### Crystals of three elements compared by density and mean nearest-neighbour distance

We take 12 crystals of three elements and compare their density and mean nearest-neighbour distance, calculated with MACE-MPA-0 using MACE 0.3.16. The formula alone gives the mean atomic mass. It does not depend on the calculations.

```json
[
  {"crystal": "In5AsP4", "structure": "R3m", "density (g/cm³)": 4.7, "mean atomic mass (u)": 77, "mean nearest-neighbour distance (Å)": 2.59},
  {"crystal": "Ga6AsP5", "structure": "Pmm2", "density (g/cm³)": 4.2, "mean atomic mass (u)": 54, "mean nearest-neighbour distance (Å)": 2.39},
  {"crystal": "BaMg2Sb2", "structure": "I4/mmm", "density (g/cm³)": 4.5, "mean atomic mass (u)": 86, "mean nearest-neighbour distance (Å)": 3.07},
  {"crystal": "Ti2NbO6", "structure": "C222", "density (g/cm³)": 2.4, "mean atomic mass (u)": 32, "mean nearest-neighbour distance (Å)": 1.85},
  {"crystal": "Zr4Bi4C", "structure": "I4/mmm", "density (g/cm³)": 6.9, "mean atomic mass (u)": 135, "mean nearest-neighbour distance (Å)": 2.73},
  {"crystal": "Al3InAs4", "structure": "Cm", "density (g/cm³)": 4.2, "mean atomic mass (u)": 62, "mean nearest-neighbour distance (Å)": 2.49},
  {"crystal": "MnGe3S4", "structure": "Pmmm", "density (g/cm³)": 4.3, "mean atomic mass (u)": 50, "mean nearest-neighbour distance (Å)": 2.65},
  {"crystal": "MgZn2S3", "structure": "I-4m2", "density (g/cm³)": 3.3, "mean atomic mass (u)": 42, "mean nearest-neighbour distance (Å)": 2.38},
  {"crystal": "HfSi2N4", "structure": "Cc", "density (g/cm³)": 6.3, "mean atomic mass (u)": 42, "mean nearest-neighbour distance (Å)": 1.76},
  {"crystal": "RbSmS2", "structure": "R-3m", "density (g/cm³)": 4.3, "mean atomic mass (u)": 75, "mean nearest-neighbour distance (Å)": 2.97},
  {"crystal": "Si3GeO8", "structure": "Fmm2", "density (g/cm³)": 2.1, "mean atomic mass (u)": 24, "mean nearest-neighbour distance (Å)": 1.63},
  {"crystal": "ZrTaC2", "structure": "Pmm2", "density (g/cm³)": 9.8, "mean atomic mass (u)": 74, "mean nearest-neighbour distance (Å)": 2.28}
]
```

On the whole, the crystals with a higher mean atomic mass are also the ones with a higher density. Compare Al3InAs4 and HfSi2N4. The mean atomic mass of Al3InAs4 is higher (62 u against 42 u), but its density is lower (4.2 g/cm³ against 6.3 g/cm³). The volume per atom decides it here. For Al3InAs4 it is 24.721 Å³, for HfSi2N4 only 10.862 Å³. Since density is the mean atomic mass divided by that volume, Al3InAs4 ends up less dense even though its atoms are heavier. The highest density belongs to ZrTaC2, at 9.8 g/cm³, and the lowest density to Si3GeO8, at 2.1 g/cm³. With mean atomic mass values of 75 u and 74 u, RbSmS2 and ZrTaC2 are close. Their densities, 4.3 g/cm³ and 9.8 g/cm³, are far apart.